Table of density of states near the Fermi level and work function for films with (100) faces

Calculated with PBEsol in SIESTA: density of states near the Fermi level and work function for 12 films with (100) faces. Geometries come from an earlier relaxation with PBE.

| crystal | crystal structure | film | DOS within 0.2 eV of the Fermi level (states/eV per atom) | work function (eV) |
|---|---|---|---|---|
| Ti4CN(100) | Cmmm | 10.6 Å | 0.855 | 3.1 |
| TaVN2(100) | Imm2 | 8.6 Å | 0.649 | 4.0 |
| GaBi(100) | P4/nmm | 7.0 Å | 0.544 | 4.1 |
| TaWN2(100) | Imm2 | 5.8 Å | 0.609 | 4.2 |
| LuNi2B2C(100) | I4/mmm | 3.5 Å | 0.552 | 4.3 |
| Y3Sc5In2N10(100) | – | 8 Å, In at the surface | 0.208 | 4.3 |
| Co2NiSi6(100) | Immm | 3.8 Å | 0.529 | 4.6 |
| PdSi(100) | Pnma | 11.2 Å | 0.418 | 4.8 |
| VS(100) | Pnma | 8.8 Å | 0.823 | 4.9 |
| PtMo(100) | Pmma | 11.3 Å | 0.992 | 4.9 |
| Pt2SiGe(100) | Pmn2_1 | 3.7 Å | 0.543 | 4.9 |
| NbReSi4(100) | C2/m | 11.9 Å | 0.473 | 5.0 |

No clear relation between density of states near the Fermi level and work function shows in this table. The highest density of states near the Fermi level belongs to PtMo(100) (0.992 states/eV per atom), the lowest density of states near the Fermi level to Y3Sc5In2N10(100) (0.208 states/eV per atom).